## Shear modulus, formation energy and bulk modulus of crystals of 5 elements

For 18 crystals of 5 elements I calculated the shear modulus, formation energy and bulk modulus with SevenNet-0, running the calculations in SevenNet 0.13.0. The table lists the results.

```
crystal         structure  shear modulus (GPa)  formation energy (eV/atom)  bulk modulus (GPa)
CsKBrNO8            I-4m2                    6                      -0.391                17.8
NaLi3H8Cl4O4         C2/m                   11                      -1.408                24.0
CsKPbH6O6              R3                    7                      -1.204                24.2
Cs2CdPbBrCl5         Pmmm                    9                      -1.545                24.2
CaCdH2Cl2O2          P3m1                   11                      -1.677                25.7
NaH6SeO6F              R3                   17                      -1.132                35.0
MgCd4HgSe4S2           Cm                   14                      -0.652                46.1
Mn2NiCuBiSb          Pmm2                   22                       0.046                88.5
NaLi2Lu3Rh3Sb3       Imm2                   18                      -0.671               101.8
CaHf2ZnO4F4            Cm                   27                      -3.201               103.6
Mg3Si2Ge2SnN8          P1                   65                      -0.661               130.4
BaSrHfTiO6           Pmm2                   81                      -3.278               135.4
YSc3ZrHfO10            Cm                   55                      -3.541               149.3
BaSrTiNbO6           P4mm                   78                      -2.980               159.1
Ba4ZrHfTi2O12      I4/mmm                   95                      -3.228               159.4
BaSrHfTiO6          F-43m                   95                      -3.275               165.6
MgAl2Ga2CdO8         Imm2                   61                      -2.312               166.3
ZrHfTiSiO8             P2                   47                      -3.072               182.1
```

Of all the crystals here, ZrHfTiSiO8 has the highest bulk modulus (182.1 GPa) and CsKBrNO8 the lowest bulk modulus (17.8 GPa). On the whole, a higher shear modulus goes with a higher bulk modulus in this table. Compare BaSrHfTiO6 (Pmm2) with ZrHfTiSiO8. With 81 GPa against 47 GPa, BaSrHfTiO6 (Pmm2) has a higher shear modulus, yet its bulk modulus of 135.4 GPa is lower than the 182.1 GPa of ZrHfTiSiO8. I split the table into the 3 crystals that contain caesium and the others. The mean bulk modulus is 22.1 GPa for the first group and 111.5 GPa for the second.